## Distance to the site's neighbours and change in volume per atom across point defects in crystals that contain nickel

This covers 17 point defects in crystals that contain nickel. The distance to the site's neighbours and change in volume per atom in the table were all obtained from CHGNet 0.3.0 calculations in the chgnet package.

| crystal | crystal structure | defect | mean distance to neighbours (Å) | change in volume (%) |
|---|---|---|---|---|
| ThNi2P2 | P4/nmm | 12.5% Ba | 3.189 | 1.324 |
| FeNiPt | P3m1 | 25% Ga | 2.651 | -0.814 |
| ScNiSb | half-Heusler | Co-doped, cell of 48 atoms | 2.638 | -0.002 |
| MnNi | CsCl type | 6.25% Pt | 2.602 | 1.589 |
| Al6NiRu | P-6m2 | Mn-doped, cell of 32 atoms | 2.597 | -0.817 |
| Al3Ni5 | Cmmm | 10% Cu, −2% biaxial strain in the (001) plane | 2.592 | 0.540 |
| MnFeNi4Pd2 | P4/mmm | 12.5% Cu, +0.5% biaxial strain in the (001) plane | 2.540 | -1.032 |
| Fe3CoNi8 | Pmmm | 12.5% Al | 2.520 | 2.025 |
| Mn2Fe2CoNi11 | Pmmm | Cu-doped, cell of 32 atoms | 2.507 | -0.029 |
| Ni3S4 | Fd-3m | 8.33% Ga | 2.417 | 2.269 |
| Ni2B | I4/mcm | 12.5% S | 2.269 | 4.133 |
| LuNi2B2C | I4/mmm | 10% Al | 2.228 | 1.554 |
| HfTiNi2O6 | R3 | Fe-doped, cell of 40 atoms | 2.071 | 0.285 |
| Ta2NiO6 | P4_2/mnm | 25% Cr | 2.066 | -0.104 |
| NiO | R-3m | Ga-doped, cell of 28 atoms | 2.039 | 0.749 |
| ZrNiF6 | Fm-3m | Cr-doped, cell of 32 atoms | 1.972 | 0.140 |
| Ni2SiO4 | spinel | 12.5% C | 1.925 | 0.538 |

The change in volume per atom and the distance to the site's neighbours don't appear to be related in any obvious way here. Al3Ni5 with 10% Cu and Ni2SiO4 with 12.5% C are practically tied on change in volume per atom (0.540 % vs. 0.538 %), while the distance to the site's neighbours differs clearly (2.592 Å vs. 1.925 Å).